Point defects in crystals that contain oxygen: distance to the site's neighbours and change in volume per atom

The table below lists distance to the site's neighbours and change in volume per atom for 12 point defects in crystals that contain oxygen. These are calculated values, obtained with PBEsol using VASP.

\begin{tabular}{lrrrr}
\hline
crystal & crystal structure & defect & mean distance to neighbours (Å) & change in volume (\%) \\
\hline
Li2TaNbO6 & R-3 & Ti-doped, cell of 40 atoms & 1.961 & -0.8 \\
LaCeO2 & R-3m & Sr-doped, cell of 28 atoms & 2.534 & 0.0 \\
MgZnO2 & Amm2 & 12.5\% Al, −0.5\% biaxial strain in the (10-10) plane & 1.888 & 0.1 \\
CaTaAlO5 & C2/c & Ge-doped, cell of 32 atoms & 1.767 & 0.6 \\
IrO2 & Pa-3 & 6.25\% F & 2.079 & 1.0 \\
LaLuSi2O7 & C2 & 25\% Al & 1.763 & 1.3 \\
MgO & rock salt & 6.25\% Ga & 2.176 & 2.1 \\
NbVO4 & Imm2 & 12.5\% F & 2.128 & 3.1 \\
BaTiO3 & Pmm2 & 16.7\% C, +1.5\% biaxial strain in the (100) plane & 2.126 & 4.1 \\
WMoO6 & P4cc & Ta-doped, cell of 32 atoms & 1.932 & 4.4 \\
MgZn3O4 & P3m1 & 16.7\% Sn & 2.310 & 5.6 \\
RbKNb2O6 & Amm2 & 8.33\% N & 2.008 & 18.5 \\
\hline
\end{tabular}

Comparing the change in volume per atom with the distance to the site's neighbours across the table, no obvious trend shows up. The distance to the site's neighbours is largest for Sr-doped LaCeO2, with 2.534 Å, and smallest for LaLuSi2O7 with 25% Al, with 1.763 Å.